So far, 9 point defects in crystals that contain germanium have been calculated with SevenNet-l3i5 in SevenNet, and their defect formation energy and maximum shift of a host atom are listed in the table.

```
crystal	crystal structure	defect	defect formation energy (eV)	max. shift of a host atom (Å)
Si3Ge2C	P3m1	C vacancy, cell of 23 atoms	-0.8	1.496
HfSiGe2O8	Cmmm	Ge vacancy, cell of 23 atoms	9.5	0.731
SrGe2PbO6	P4/mmm	O interstitial, cell of 31 atoms	0.9	0.674
Si4GeSnC4	Cm	C interstitial, cell of 31 atoms	2.3	0.505
Hf2SiGeO8	I-4	Ge-on-Hf antisite (site 2 of 2), cell of 24 atoms	8.4	0.081
HfTi2GeO8	P2/m	Ge-on-Ti antisite, cell of 24 atoms	4.4	0.066
Si2GeSn	P-4m2	Li interstitial, cell of 33 atoms	-0.2	0.059
Si7Ge8Sn	Pm	Si-on-Ge antisite (site 7 of 8), cell of 32 atoms	0.0	0.056
SiGe	Imm2	Si-on-Ge antisite (site 5 of 5), cell of 30 atoms	0.1	0.052
```

At 1.496 Å, the maximum shift of a host atom of the C vacancy in Si3Ge2C is the largest in the set, while the Si-on-Ge antisite in SiGe comes lowest with 0.052 Å. Across these crystals, defect formation energy does not follow maximum shift of a host atom in any obvious way. Each defect is neutral, and its energy is for atoms exchanged with the pure elements.